Here are 13 point defects in crystals that contain tin with their defect formation energy and outward shift of the neighbours. The values come from PET-OMat-S calculations run in UPET.

| crystal | crystal structure | defect | defect formation energy (eV) | mean outward shift of neighbours (Å) |
|---|---|---|---|---|
| Ti5SnN6 | C2/m | N vacancy (next to 2 Sn and 4 Ti), cell of 23 atoms | 0.914 | -0.028 |
| CoRu2Sn | Heusler | Sn-on-Co antisite, cell of 32 atoms | -0.515 | 0.031 |
| Nb2SnC | P6_3/mmc | Nb-on-Sn antisite, cell of 32 atoms | 0.829 | -0.005 |
| InPdSn | P3m1 | Sn-on-In antisite, cell of 27 atoms | 0.009 | -0.049 |
| Ca3SnH2 | Cmcm | Ca vacancy (4-fold site), cell of 23 atoms | 2.763 | 0.206 |
| CaZrIn3Sn3 | P4mm | Ca vacancy, cell of 31 atoms | 1.561 | -0.103 |
| Si3Ge4Sn | P3m1 | Si vacancy (site 1 of 6), cell of 47 atoms | 2.481 | -0.166 |
| Si3Sn2C5 | R3m | C-on-Si antisite (site 2 of 3), cell of 30 atoms | 4.575 | -0.217 |
| Hf2SiSnO8 | I-4m2 | Sn-on-Hf antisite (8-fold site), cell of 24 atoms | 6.651 | 0.017 |
| Sn3Te2S | P-3m1 | Sn vacancy (next to 3 S and 3 Te), cell of 23 atoms | 0.504 | 0.165 |
| HfGe2SnO8 | C222 | Ge vacancy, cell of 35 atoms | 9.885 | 0.201 |
| Ge2SnTe2Se | P3m1 | Ge-on-Se antisite, cell of 24 atoms | 1.719 | -0.110 |
| Si5SnC6 | P3m1 | Sn-on-Si antisite (site 1 of 5), cell of 48 atoms | 2.627 | 0.178 |

Within this table, knowing the defect formation energy doesn't help much in guessing the outward shift of the neighbours. Of all the crystals here, the Sn-on-Co antisite in CoRu2Sn has the lowest defect formation energy, -0.515 eV, and the Ge vacancy in HfGe2SnO8 the highest, 9.885 eV. For the 3 crystals that contain germanium, the defect formation energy averages 4.695 eV. The others average 1.992 eV. Defect energies are given for neutral defects, with atoms exchanged with the pure elements.